Volume per atom and band gap of crystals of 5 elements: calculated values

The volume per atom and band gap of 15 crystals of 5 elements were obtained from PBEsol calculations performed with SIESTA 5.4.2 and are collected in the table.

| crystal | structure | volume per atom (Å³) | band gap (eV) |
|---|---|---|---|
| CaCdAg4I2N2 | I4/mmm | 19.40 | 0.0 |
| Al2In4B2Sb7As | Amm2 | 28.21 | 0.0 |
| BaSrZrRuO6 | Pmmm | 13.24 | 0.0 |
| In2NiCuAgPd3 | Pm | 15.24 | 0.0 |
| YScAlGaN4 | P2/m | 11.37 | 0.7 |
| BaSrTiSnO6 | F-43m | 13.05 | 2.9 |
| Mg5HgTe3Se2S | Cm | 29.63 | 1.5 |
| Ti2TaNbV4Si8 | Amm2 | 14.09 | 0.0 |
| AlGaIn2Sb2As2 | Cm | 28.80 | 0.0 |
| TiTaNbVO8 | Cm | 12.71 | 0.0 |
| BaSrZnWO6 | F-43m | 12.92 | 3.0 |
| CdPb3Te2SeS | P1 | 29.01 | 0.5 |
| KNaNbBiO6 | Pmmm | 13.77 | 0.0 |
| Ga3InAsPN2 | Cm | 17.18 | 0.0 |
| HfTiTa4Nb2C8 | P-1 | 11.02 | 0.0 |

The volume per atom ranges from 11.02 Å³ for HfTiTa4Nb2C8 to 29.63 Å³ for Mg5HgTe3Se2S. No clear relation between the band gap and the volume per atom is apparent in this table. Averaged over the 3 crystals that contain arsenic, the volume per atom is 24.73 Å³. For the remaining crystals, the average is 16.29 Å³.